## Computed change in volume per atom and maximum gap near the Fermi level of point defects in crystals that contain zinc

The data cover 11 point defects in crystals that contain zinc. For each one the table gives the change in volume per atom and maximum gap near the Fermi level. We calculated them with r2SCAN, using the unnamed code.

| crystal | crystal structure | defect | change in volume (%) | max. gap near the Fermi level (eV) |
|---|---|---|---|---|
| Cu2ZnSnS4 | I-4 | Ge-doped, cell of 32 atoms | 2.23 | 0.280 |
| ZnHg2Te3 | C2 | Li-doped, cell of 24 atoms | −3.47 | 0.737 |
| ZnO | R3m | 6.25% N | −0.11 | 0.986 |
| Mg3Zn2S5 | I4/mmm | 6.67% Ag | 0.83 | 1.053 |
| ZnS | P6_3mc | 6.25% Sn | 3.43 | 1.157 |
| MgZn5O6 | P3m1 | Ga-doped, cell of 36 atoms | 0.69 | 1.221 |
| Zn2CdTe3 | P3m1 | Cu-doped, cell of 24 atoms | −1.37 | 1.297 |
| ZnTe | zinc blende | 6.25% Cl | −0.12 | 1.571 |
| Mg2ZnCdO4 | Amm2 | Ga-doped, cell of 32 atoms | −1.73 | 1.992 |
| MgZn7O8 | Pm | H-doped, cell of 32 atoms | 0.68 | 2.036 |
| ZnWO4 | P2/c | S-doped, cell of 24 atoms | 16.14 | 2.761 |

The maximum gap near the Fermi level does not follow the change in volume per atom in any clear way in these data. S-doped ZnWO4 has the largest change in volume per atom in the table, 16.14 %. Li-doped ZnHg2Te3 has the smallest change in volume per atom, −3.47 %.